**Point defects in crystals that contain cadmium, with distance to the site's neighbours, change in volume per atom and substitution energy**

Given below are distance to the site's neighbours, change in volume per atom and substitution energy of 7 point defects in crystals that contain cadmium, as calculated with r2SCAN using the unnamed code.

\begin{tabular}{lrrrrr}
\hline
crystal & crystal structure & defect & mean distance to neighbours (Å) & change in volume (\%) & substitution energy (eV) \\
\hline
CdS & wurtzite & Mg-doped, cell of 36 atoms & 2.461 & -0.61 & -1.7 \\
CdGeAs2 & I-42d & Bi-doped, cell of 40 atoms & 2.762 & 2.43 & 1.2 \\
Cd2TeSe & P3m1 & Bi-doped, cell of 32 atoms & 3.025 & 1.74 & 2.3 \\
Mg2CdSe3 & Cc & I-doped, cell of 36 atoms & 2.986 & 2.84 & 2.1 \\
Cd3Hg3Te4Se2 & Cm & I-doped, cell of 24 atoms & 3.155 & 4.27 & 0.6 \\
Cd3SeS2 & P-3m1 & N-doped, cell of 24 atoms & 2.415 & -2.54 & 4.1 \\
CdSe & rock salt & Te-doped, cell of 54 atoms & 2.949 & 0.87 & 0.7 \\
\hline
\end{tabular}

A larger distance to the site's neighbours mostly goes with a larger change in volume per atom here. Compare Bi-doped Cd2TeSe (distance to the site's neighbours 3.025 Å, change in volume per atom 1.74 %) with Bi-doped CdGeAs2 (distance to the site's neighbours 2.762 Å, change in volume per atom 2.43 %). Bi-doped Cd2TeSe has the larger distance to the site's neighbours, yet the smaller change in volume per atom. The change in volume per atom ranges from -2.54 % for N-doped Cd3SeS2 to 4.27 % for I-doped Cd3Hg3Te4Se2.

The defects carry no charge. Atoms are exchanged with the pure elements in the energies given.